### Mean nearest-neighbour distance and minimum optical phonon frequency across crystals of three elements

The mean nearest-neighbour distance and minimum optical phonon frequency in this table came from PET-MAD-S 1.6 calculations run in UPET 0.3.1, one for each of the 10 crystals of three elements.

```
crystal          structure  mean nearest-neighbour distance (Å)  min. optical phonon at Γ (cm⁻¹)
SrPbF4              P4/mmm                                 2.53                               77
Al2PN               P4/mmm                                 2.29                             -315
LiPbF3    cubic perovskite                                 2.10                              -78
PdSnBr6                R-3                                 2.61                               53
Sc3AlN4               Cmmm                                 2.16                              186
ZnSn5Se6                R3                                 2.69                              -58
TiTaC2                Pmmn                                 2.19                              105
GaIn3P4               Cmmm                                 2.62                              -50
Mg5ZnTe6             P-31m                                 2.95                               49
CaHgF3                 R3c                                 2.30                             -156
```

Knowing the mean nearest-neighbour distance of a crystal in this set told us little about its minimum optical phonon frequency.

In the table we put up, a negative frequency stood for an imaginary one, and that meant the structure was not stable in this form.